Using UPET with PET-OMat-S, the substitution energy, distance to the site's neighbours and change in volume per atom were calculated for each of 9 gallium-doped crystals, and the table records the results.

| crystal | crystal structure | defect | substitution energy (eV) | mean distance to neighbours (Å) | change in volume (%) |
|---|---|---|---|---|---|
| RhSi | P2_13 | Ga-doped, cell of 32 atoms | 0.1 | 2.59 | 0.564 |
| Zn2SeS | P6_3mc | Ga-doped, cell of 32 atoms | 0.9 | 2.44 | 0.503 |
| W3MoSi8 | Cmmm | Ga-doped, cell of 36 atoms | 0.6 | 2.66 | 0.492 |
| Si | R-3 | Ga-doped, cell of 32 atoms | 0.5 | 2.45 | 0.335 |
| NaAlSi | P4/nmm | Ga-doped, cell of 24 atoms | 0.2 | 2.69 | 0.214 |
| ZnCu2GeS4 | I-4 | Ga-doped, cell of 32 atoms | -0.9 | 2.30 | 0.072 |
| SiSn3C4 | P-43m | Ga-doped, cell of 32 atoms | -0.2 | 2.09 | -1.272 |
| Mg2InAgTe4 | I-42m | Ga-doped, cell of 32 atoms | 0.1 | 2.69 | -1.308 |
| In2O3 | R-3c | Ga-doped, cell of 30 atoms | -0.3 | 2.08 | -2.114 |

The substitution energy was highest for Ga-doped Zn2SeS and lowest for Ga-doped ZnCu2GeS4, with values of 0.9 eV and -0.9 eV. As a rule, though not without exceptions, the crystals with the higher substitution energy were also those with the larger change in volume per atom. For Ga-doped Si compared with Ga-doped RhSi, the tendency was reversed. The substitution energy was 0.5 eV against 0.1 eV, while the change in volume per atom was 0.335 % against 0.564 %, so Ga-doped Si had the higher substitution energy and still the smaller change in volume per atom.